# Computed change in volume per atom and distance to the site's neighbours for yttrium-doped crystals

Calculated with PBE+D3(BJ) in VASP, the change in volume per atom and distance to the site's neighbours of 8 yttrium-doped crystals are collected in the table below.

| crystal | crystal structure | defect | change in volume (%) | mean distance to neighbours (Å) |
|---|---|---|---|---|
| HfPtTeSe3 | P3m1 | Y-doped, cell of 24 atoms | 0.4 | 2.8069 |
| SrH4O3 | Pmc2_1 | Y-doped, cell of 32 atoms | −0.6 | 2.7744 |
| HfSeS | P3m1 | Y-doped, cell of 27 atoms | 0.7 | 2.7397 |
| ZrHf2Se3S3 | P3m1 | Y-doped, cell of 36 atoms | 0.2 | 2.7203 |
| TaWSe2S2 | P3m1 | Y-doped, cell of 36 atoms | 2.1 | 2.7186 |
| ZrHf3SeS7 | Cm | Y-doped, cell of 24 atoms | 0.8 | 2.6671 |
| TaMoS4 | P-6m2 | Y-doped, cell of 24 atoms | 3.7 | 2.5950 |
| HfIN | R-3m | Y-doped, cell of 24 atoms | 2.2 | 2.3111 |

The distance to the site's neighbours and the change in volume per atom tend to move in opposite directions: crystals with a larger distance to the site's neighbours mostly show a smaller change in volume per atom. An exception is Y-doped HfPtTeSe3 against Y-doped SrH4O3: Y-doped HfPtTeSe3 has the larger distance to the site's neighbours of the two (2.8069 Å against 2.7744 Å), yet its change in volume per atom of 0.4 % is larger than that of Y-doped SrH4O3 (−0.6 %). The largest change in volume per atom in the table belongs to Y-doped TaMoS4 (3.7 %), the smallest to Y-doped SrH4O3 (−0.6 %). Y-doped ZrHf2Se3S3 and Y-doped TaWSe2S2 have nearly the same distance to the site's neighbours (2.7203 Å and 2.7186 Å) but clearly different changes in volume per atom: 0.2 % and 2.1 %.